### Computed band gaps of crystals that contain germanium

The values below were calculated, not measured. They cover band gaps for 8 crystals that contain germanium and were obtained with HSE06 in VASP 6.6.1. These calculations used structures relaxed previously with PBEsol. The mean atomic mass came from the formula, not from the calculations.

| crystal | structure | band gap (eV) | mean atomic mass (u) |
|---|---|---|---|
| RuGe | P6_3/mmc | 0.00 | 87 |
| SiGeSn2 | P-4m2 | 0.60 | 85 |
| GeSe | rock salt | 0.00 | 76 |
| Ge3N4 | P31c | 3.79 | 39 |
| ZrGeO4 | P4/nbm | 5.41 | 38 |
| ScNbGe2O8 | I-4 | 4.47 | 34 |
| Si5GeP8 | Cc | 1.19 | 33 |
| TiGeO4 | I4_1/a | 4.26 | 31 |

A mean band gap of 4.71 eV was found for the 3 crystals that contain oxygen, and of 1.12 eV for the others. In most pairs of crystals, the one with the higher mean atomic mass had the smaller band gap. ZrGeO4 and Si5GeP8 did not fit the tendency. ZrGeO4 had the higher mean atomic mass, 38 u against 33 u, and still the larger band gap, 5.41 eV against 1.19 eV.